We calculated the band gaps of 14 crystals that contain indium with LDA, using GPAW, and collected the results in the table below. The crystal structures used here had been relaxed beforehand with r2SCAN. We list the mean atomic mass for reference. It is taken from the formula rather than computed.

| crystal | band gap (eV) | mean atomic mass (u) |
|---|---|---|
| AlGa2InO6 (R3) | 2.640 | 37.7 |
| In2Ge2O7 (C2/m) | 1.998 | 44.3 |
| MgIn2O4 (spinel) | 1.899 | 45.4 |
| Al5InP6 (Cm) | 1.349 | 36.3 |
| In4Br3Cl (Cm) | 1.048 | 91.8 |
| GaInCdS4 (Ama2) | 1.024 | 60.7 |
| InCdPS (R3m) | 0.464 | 72.6 |
| GaIn4BN6 (P3) | 0.319 | 52.0 |
| In3Ni2Au3Pd4 (P3m1) | 0.000 | 123.2 |
| In6AsN5 (P31m) | 0.000 | 69.5 |
| Ga3InAs2N2 (P3m1) | 0.000 | 62.7 |
| InNi2 (P6_3/mmc) | 0.000 | 77.4 |
| AlIn2P2N (Pm) | 0.000 | 55.4 |
| Y2GaInAs4 (P4/mmm) | 0.000 | 82.8 |

The band gap and the mean atomic mass mostly move in opposite directions here. A crystal with a larger band gap usually has a lower mean atomic mass. For In4Br3Cl against AlIn2P2N it works the other way: the larger band gap belongs to In4Br3Cl (1.048 eV against 0.000 eV), but the mean atomic mass of In4Br3Cl is higher (91.8 u against 55.4 u). The mean band gap is 2.179 eV for the group of 3 crystals that contain oxygen, against 0.382 eV outside that group.